Computed formation energy, band gap and mean nearest-neighbour distance for crystals that contain boron

The table lists the formation energy, band gap and mean nearest-neighbour distance of 8 crystals that contain boron, calculated with r2SCAN in VASP 6.6.1. Only the mean atomic mass is taken directly from the formula.

<table>
<tr><th>crystal</th><th>structure</th><th>mean atomic mass (u)</th><th>formation energy (eV/atom)</th><th>band gap (eV)</th><th>mean nearest-neighbour distance (Å)</th></tr>
<tr><td>InAgAuBSe4</td><td>I-4</td><td>93</td><td>-0.2516</td><td>0.447</td><td>2.29</td></tr>
<tr><td>InB2Sb3</td><td>P3m1</td><td>84</td><td>0.3712</td><td>0.000</td><td>2.37</td></tr>
<tr><td>Al2GaB3As6</td><td>P3m1</td><td>50</td><td>-0.0928</td><td>0.408</td><td>2.20</td></tr>
<tr><td>AlIn2BP4</td><td>Cm</td><td>49</td><td>-0.2193</td><td>0.473</td><td>2.23</td></tr>
<tr><td>Al2B3As5</td><td>C2</td><td>46</td><td>-0.1602</td><td>1.246</td><td>2.17</td></tr>
<tr><td>LuScB2S6</td><td>R-3</td><td>43</td><td>-1.3135</td><td>1.991</td><td>1.98</td></tr>
<tr><td>B5As4P</td><td>R3m</td><td>38</td><td>-0.1715</td><td>1.291</td><td>2.03</td></tr>
<tr><td>Sc3AlB2N6</td><td>Cm</td><td>22</td><td>-1.2577</td><td>2.471</td><td>1.72</td></tr>
</table>

- In the table, the largest mean nearest-neighbour distance belongs to InB2Sb3 (2.37 Å) and the smallest mean nearest-neighbour distance to Sc3AlB2N6 (1.72 Å).
- Where the band gap is larger, the mean nearest-neighbour distance is mostly smaller.
- The tendency does not hold for InAgAuBSe4 and Al2GaB3As6: the band gap of InAgAuBSe4 is larger (0.447 eV against 0.408 eV), but its mean nearest-neighbour distance, 2.29 Å, is larger than that of Al2GaB3As6, 2.20 Å.

Some of these crystals exist only on paper, and calculations of this kind cannot show whether all of them can be made.